## Crystals that contain sulfur: calculated mean nearest-neighbour distance, effective hole mass, density and effective electron mass

For this part of the work we calculated the mean nearest-neighbour distance, effective hole mass, density and effective electron mass of 13 crystals that contain sulfur, using r2SCAN+D3(BJ) as implemented in GPAW 26.7.0, and the results are collected in the table below.

```
crystal           mean nearest-neighbour distance (Å)  hole mass (mₑ)  density (g/cm³)  electron mass (mₑ)
WSeS (P-6m2)                                    2.458           0.705            8.520               0.415
Hg2SO4 (P2/c)                                   1.696           0.512            7.070               0.383
CdHgSeS (P3m1)                                  2.569           0.130            6.491               0.045
HfS2 (CdI2 type)                                2.541           0.771            6.041               0.621
GaTlS2 (P3m1)                                   2.467           0.269            5.825               0.143
BaCuSF (P4/nmm)                                 2.513           1.053            5.578               0.479
In4TeSe2S (P3m1)                                2.661           0.277            5.386               0.122
In4Se3S (P-6m2)                                 2.610           0.256            5.284               0.133
Ga2CS (R3m)                                     2.076           0.307            4.735               0.329
GaInS2 (P-3m1)                                  2.431           0.399            4.327               0.202
GaS (P-6m2)                                     2.336           0.466            3.914               0.516
ZnBeS2 (P3m1)                                   2.160           0.574            3.436               0.635
Na6B2Se5S (P1)                                  2.337           1.488            3.146               1.486
```

Among these crystals, Na6B2Se5S has the largest effective hole mass, at 1.488 mₑ, while CdHgSeS has the smallest, at 0.130 mₑ. In most cases, the crystals whose effective electron mass is larger are also those whose effective hole mass is larger.

This tendency does not hold everywhere. ZnBeS2 has a larger effective electron mass than BaCuSF (0.635 mₑ against 0.479 mₑ), yet its effective hole mass of 0.574 mₑ is smaller than the 1.053 mₑ of BaCuSF. Likewise, GaS does not follow the pattern when set beside WSeS. Its effective electron mass is larger (0.516 mₑ compared with 0.415 mₑ), while its effective hole mass is smaller (0.466 mₑ compared with 0.705 mₑ). It should be kept in mind that these calculations say nothing about whether every crystal listed can be synthesised, and some are known only from theory.